For 12 crystals of three elements, density, density of states near the Fermi level and volume per atom were computed with rev-vdW-DF2, using VASP, and are collected below. The mean atomic mass is not a calculated result but follows directly from the formula.

| crystal | mean atomic mass (u) | density (g/cm³) | DOS within 0.2 eV of the Fermi level (states/eV per atom) | volume per atom (Å³) |
|---|---|---|---|---|
| AlBP2 (Pmma) | 24.93 | 2.15 | 0.034 | 19.253 |
| CoAgO4 (Amm2) | 38.47 | 6.19 | 0.686 | 10.326 |
| AlBAs2 (P3m1) | 46.91 | 4.45 | 0.313 | 17.513 |
| GeSnC2 (R3m) | 53.84 | 6.29 | 0.216 | 14.211 |
| SiPbC2 (P-3m1) | 64.83 | 7.41 | 0.445 | 14.521 |
| TaSnS4 (P-6m2) | 71.32 | 5.68 | 0.540 | 20.844 |
| Ru2I3Cl3 (Amm2) | 86.15 | 5.23 | 0.703 | 27.329 |
| Ga2BiBr (P-6m2) | 107.08 | 5.70 | 0.260 | 31.218 |
| WTeO (P-6m2) | 109.15 | 10.43 | 0.271 | 17.380 |
| TaTeS (P-6m2) | 113.54 | 8.39 | 1.160 | 22.461 |
| ReMoTe4 (Cm) | 132.09 | 8.52 | 0.420 | 25.759 |
| ZrPbTe3 (R3m) | 136.24 | 7.02 | 0.327 | 32.241 |

Looking down the density column, the values run from 2.15 g/cm³ for AlBP2 to 10.43 g/cm³ for WTeO. There is a general tendency for a higher mean atomic mass to come with a higher density. Not every pair follows the tendency. The mean atomic mass of Ru2I3Cl3 is higher than that of CoAgO4 (86.15 u versus 38.47 u), while its density of 5.23 g/cm³ is lower than the 6.19 g/cm³ of CoAgO4. Ru2I3Cl3 is less dense than CoAgO4 even though its atoms are heavier. The reason is that they take up more room, 27.329 Å³ per atom against 10.326 Å³. The 4 crystals that contain tellurium have a mean density of 8.59 g/cm³, against 5.39 g/cm³ for the rest. Similar mean atomic mass does not mean similar density here. Ga2BiBr (107.08 u) and WTeO (109.15 u) reach 5.70 g/cm³ and 10.43 g/cm³ respectively.